For this table we took 8 crystals of four elements and ran PBE calculations in Quantum ESPRESSO 7.5 to get their formation energies. The mean atomic mass column came from the formulas, not from the calculations.

```
crystal	structure	formation energy (eV/atom)	mean atomic mass (u)
Ti2FeCoO6	R3	-2.173	30.65
Rb2BaZnF6	P4/mmm	-2.835	48.76
TiRu2BiO6	R3	-1.351	55.50
YSc3Ga3N7	I4mm	-1.009	37.93
AlGaIn2Sb4	R3m	-0.124	101.67
CuSbTeSe	P3m1	-0.042	97.97
TaNbP2O10	P4mm	-2.496	35.41
Sn3Pb4Se2S5	R3m	-0.496	107.37
```

CuSbTeSe stood out with the highest formation energy of the set, -0.042 eV/atom, and Rb2BaZnF6 with the lowest formation energy, -2.835 eV/atom. As a tendency rather than a strict rule, the crystals with the higher mean atomic masses also had the higher formation energies. Take Rb2BaZnF6 and Ti2FeCoO6. Rb2BaZnF6 had a higher mean atomic mass (48.76 u vs. 30.65 u) but a lower formation energy (-2.835 eV/atom vs. -2.173 eV/atom), which went against the trend. Averaged over the 3 crystals that contain oxygen, the formation energy came to -2.007 eV/atom, and over the rest to -0.901 eV/atom.